Computed mean nearest-neighbour distance, effective electron mass and minimum direct gap across crystals that contain gallium

This table gathers calculated values of mean nearest-neighbour distance, effective electron mass and minimum direct gap for 12 crystals that contain gallium. The calculations used r2SCAN+D3(BJ)-ATM and were run in the unnamed code.

```
crystal       structure  mean nearest-neighbour distance (Å)  electron mass (mₑ)  minimum direct gap (eV)
GaAuF4             Cmmm                                1.970               0.630                      0.8
ScAlGa4N6            Cm                                1.933               0.235                      2.9
NbGaO4             P2/c                                1.914               1.079                      3.7
AlGaIn2Sb3As         Cm                                2.597               0.043                      0.5
GaSe             P6_3mc                                2.445               0.147                      1.5
YGa3O6               R3                                1.959               0.308                      3.9
GaIn4P5             R3m                                2.486               0.104                      0.9
Al2GaIn2As5         R3m                                2.480               0.070                      0.7
LiGaSe2           I-42d                                2.436               0.277                      2.8
GaInCu2O4          C2/m                                1.893               0.477                      1.1
GaIn3Se4             Cm                                2.571               0.130                      0.9
GaInSe2             R3m                                2.556               0.130                      0.9
```

Crystals with a larger minimum direct gap tend to have a smaller mean nearest-neighbour distance. Compare YGa3O6 and GaInCu2O4: the minimum direct gap is larger for YGa3O6 (3.9 eV against 1.1 eV), while the mean nearest-neighbour distance of YGa3O6 is larger (1.959 Å against 1.893 Å).